In the table, 9 crystals of space group I-4m2 that contain antimony are listed together with their band gaps, obtained from PBE0 calculations performed in VASP 6.6.1. The crystal structures used here had previously been relaxed with PBEsol. The column of mean atomic mass is given for reference and follows from the formula alone. Calculations of this kind do not show whether all of these crystals can be made, and some of them exist only on paper.

\begin{tabular}{lrr}
\hline
crystal & band gap (eV) & mean atomic mass (u) \\
\hline
In3SbAs2 & 0.8 & 102.68 \\
GaIn2Sb3 & 0.9 & 110.77 \\
In2CuSbS2 & 1.0 & 79.84 \\
Ga3SbAs2 & 1.5 & 80.13 \\
Al3Ga2In2Sb7 & 1.6 & 93.03 \\
AlGa4SbAs4 & 1.8 & 72.73 \\
Al2GaSb3 & 2.1 & 81.49 \\
Al3SbP2 & 2.3 & 44.11 \\
Al3SbAs2 & 2.5 & 58.76 \\
\hline
\end{tabular}

An inverse relation between mean atomic mass and band gap is observed: a higher mean atomic mass mostly goes with a smaller band gap. This does not hold for Al3Ga2In2Sb7 compared with In2CuSbS2. With a higher mean atomic mass, 93.03 u versus 79.84 u, Al3Ga2In2Sb7 nonetheless has a larger band gap, 1.6 eV versus 1.0 eV. The 5 crystals that contain aluminium have a mean band gap of 2.1 eV, against 1.1 eV for the rest.